**Crystals that contain germanium: band gap and effective hole mass**

Below are the band gap and effective hole mass of 14 crystals that contain germanium. They come from GLLB-SC calculations in GPAW. All geometries had been optimized with r2SCAN before this work. Unlike the other columns, the mean atomic mass needs no calculation. The formula gives it.

```
crystal,structure,band gap (eV),hole mass (mₑ),mean atomic mass (u)
GeC3O8,C2,7.1,2.3,19.7
Si3Ge3N8,P31c,5.6,1.6,29.6
HfSi4GeN8,Pm,4.9,1.5,34.0
Ga4GeO8,C2/m,4.6,3.7,36.9
ZrZn4SiGeSnN8,P1,3.1,0.7,42.8
Si5Ge,Imm2,1.0,0.2,35.5
GeTe,R3m,0.9,0.2,100.1
SiGe2,I-4m2,0.9,0.1,57.8
Si8Ge3Sn,C2,0.8,0.2,46.8
SiGe,wurtzite,0.8,0.2,50.4
Si8Ge7C,C2,0.7,0.2,46.6
Si3Ge2Sn,P3m1,0.6,0.1,58.0
Cd2SiGeAs4,I-4,0.6,0.1,78.2
Mg2Ge,antifluorite,0.5,0.2,40.4
```

In most cases, a larger effective hole mass goes with a larger band gap. An exception is Mg2Ge. Its effective hole mass of 0.2 mₑ is larger than the 0.1 mₑ of SiGe2. Its band gap of 0.5 eV is smaller than the 0.9 eV of SiGe2. The largest band gap in the table belongs to GeC3O8 (7.1 eV). The smallest band gap belongs to Mg2Ge (0.5 eV). On average, the band gap is 4.5 eV for the 3 crystals that contain nitrogen. For the rest, it is 1.7 eV. These calculations do not show whether all of these crystals can be made. Some exist only on paper.